The table holds 11 crystals that contain ruthenium. It lists their maximum zone-centre phonon frequency without LO shift and Drude plasma energy. The unnamed code was used to compute these with r2SCAN.

```
crystal,structure,"max. phonon at Γ, no LO shift (cm⁻¹)",Drude plasma energy (eV)
TaAlCoRu,P4mm,378.4,3.590
Ta3GaRu2,P4/mmm,219.8,4.168
TaRuGe,P4/nmm,269.6,4.425
MgRu,WC type,326.0,5.575
Cu2AgRu,P4/mmm,231.9,5.606
Ta2Ru,I4/mmm,204.2,5.720
IrRuSiGe,P4mm,397.2,5.922
CuRu3,P-6m2,280.4,6.731
NiIrRu2,P3m1,268.4,6.842
AlRu,CsCl type,323.1,8.025
Ru2WMo,P4/mmm,215.6,8.696
```

In this table, the Drude plasma energy and the maximum zone-centre phonon frequency without LO shift show no clear relation. Consider the 4 crystals that contain tantalum. On average their Drude plasma energy is 4.476 eV. The other crystals average 6.771 eV.